For 7 crystals of space group I422 that contain copper, the table gives the density and mean nearest-neighbour distance as calculated with PBE. The calculations were run in Quantum ESPRESSO.

```
crystal,density (g/cm³),mean nearest-neighbour distance (Å)
MnIn4Cu,7.764,2.8145
Zr4CoCu,7.242,2.7211
Al4CuPt,6.479,2.5892
Al4CuRu,4.881,2.5652
Al4CuRh,4.962,2.5648
MnAl4Cu,4.066,2.5074
ZnCdCu2F8,5.261,1.9885
```

The density mostly follows the mean nearest-neighbour distance, so that a larger mean nearest-neighbour distance tends to come with a higher density. One exception is Al4CuRu compared with ZnCdCu2F8: its mean nearest-neighbour distance is larger, 2.5652 Å against 1.9885 Å, but its density of 4.881 g/cm³ is lower than the 5.261 g/cm³ of ZnCdCu2F8. The crystals Al4CuPt and Al4CuRh have nearly the same mean nearest-neighbour distance, 2.5892 Å and 2.5648 Å, but clearly different values of the density, 6.479 g/cm³ and 4.962 g/cm³. Looking at the mean nearest-neighbour distance column, MnIn4Cu comes out on top with 2.8145 Å and ZnCdCu2F8 at the bottom with 1.9885 Å.